Films with (11-20) faces: electron affinity, surface energy and band gap

The table below lists 12 films with (11-20) faces with their electron affinity, surface energy and band gap, all calculated with PBE in VASP 6.6.1.

| crystal | crystal structure | film | electron affinity (eV) | surface energy (J/m²) | band gap (eV) |
|---|---|---|---|---|---|
| ZnSiN2(11-20) | R3m | 4.6 Å | 4.527 | 1.3 | 1.02 |
| RbTlSnF6(11-20) | P3m1 | 6.2 Å | 1.992 | 0.2 | 4.82 |
| AlInCu2Se4(11-20) | P-3m1 | 3.9 Å | 3.807 | 0.0 | 1.91 |
| Si4Ge2SnC3(11-20) | R3m | 3.5 Å | 4.039 | 0.5 | 0.59 |
| Ga5BiSb4(11-20) | R3m | 8.9 Å | 4.014 | 0.4 | 0.40 |
| AlInO3(11-20) | R3c | 7.8 Å | 4.844 | 1.2 | 1.69 |
| SnC(11-20) | P3m1 | 3.6 Å | 3.728 | 0.6 | 0.31 |
| ZnTe(11-20) | wurtzite | 10.9 Å | 3.465 | 0.2 | 1.84 |
| AlGaO3(11-20) | R3c | 4.9 Å | 4.876 | 1.5 | 1.91 |
| Li3P(11-20) | P6_3/mmc | 10.6 Å | 3.221 | 0.7 | 0.95 |
| ScAgS2(11-20) | R3m | 5.6 Å | 4.050 | 0.5 | 1.60 |
| AlIn2As3(11-20) | P3m1 | 6.4 Å | 4.544 | 0.5 | 0.55 |

There is no clear trend between the band gap and the surface energy here.